# Computed density and formation energy of selected crystals that contain aluminium

The density and formation energy shown for the following 11 crystals that contain aluminium were obtained by calculation, with r2SCAN+D3(BJ) as the method and GPAW 26.7.0 as the code.

| crystal | structure | density (g/cm³) | formation energy (eV/atom) |
|---|---|---|---|
| AlSb | I-4m2 | 5.4 | 0.10 |
| BaAl2C2 | P-3m1 | 4.7 | -0.11 |
| AlGa3Sb4 | P3m1 | 5.3 | -0.22 |
| Al3BAs4 | P-43m | 4.0 | -0.34 |
| AlInTe2 | P-6m2 | 4.9 | -0.43 |
| Ga3AlAs4 | P3m1 | 4.9 | -0.47 |
| GaAlAs2 | P3m1 | 4.5 | -0.51 |
| Al2InAs2P | I-4m2 | 4.1 | -0.54 |
| AlGa2In5Te3Se5 | Pm | 5.2 | -0.56 |
| AlCd2AuSe4 | I-42m | 6.1 | -0.64 |
| Al3Ga5Se8 | P3m1 | 4.5 | -0.74 |

Among these crystals, AlCd2AuSe4 has the highest density (6.1 g/cm³) and Al3BAs4 the lowest (4.0 g/cm³). In this table, the density and the formation energy show no clear relation to each other.